The table below lists the maximum atomic spin moment and gap between filled and empty levels of 8 silicon vacancies, all calculated with HSE06@PBE in GPAW. The crystal structures were relaxed beforehand with PBE, a different method from the one used for these values.

```
crystal,crystal structure,defect,max. spin moment of an atom (μB),gap between filled and empty levels (eV)
SnSiO4,C222_1,"Si vacancy, cell of 23 atoms",0.640,2.9
Lu2TaNbSi4O16,P-4m2,"Si vacancy (site 1 of 3), cell of 23 atoms",0.632,2.6
In2Si2O7,C2/m,"Si vacancy, cell of 32 atoms",0.618,2.0
SiGeO4,C222_1,"Si vacancy, cell of 23 atoms",0.585,2.4
SiO2,P6_322,"Si vacancy, cell of 35 atoms",0.556,0.9
Al2SiO5,P-1,"Si vacancy (site 2 of 2), cell of 31 atoms",0.527,1.6
Si3Ge3N8,Pm,"Si vacancy (site 2 of 3), cell of 41 atoms",0.333,1.1
Si2GeN4,Pm,"Si vacancy (site 4 of 4), cell of 27 atoms",0.172,1.3
```

Sorted from the largest gap between filled and empty levels to the smallest gap between filled and empty levels, the list starts with the Si vacancy in SnSiO4 at 2.9 eV and ends with the Si vacancy in SiO2 at 0.9 eV. Most crystals with a larger gap between filled and empty levels also show a larger maximum atomic spin moment, but this holds as a tendency rather than a rule. Compare the Si vacancy in Si2GeN4 with the Si vacancy in SiO2. Although the Si vacancy in Si2GeN4 has a larger gap between filled and empty levels (1.3 eV versus 0.9 eV), its maximum atomic spin moment is smaller (0.172 μB versus 0.556 μB).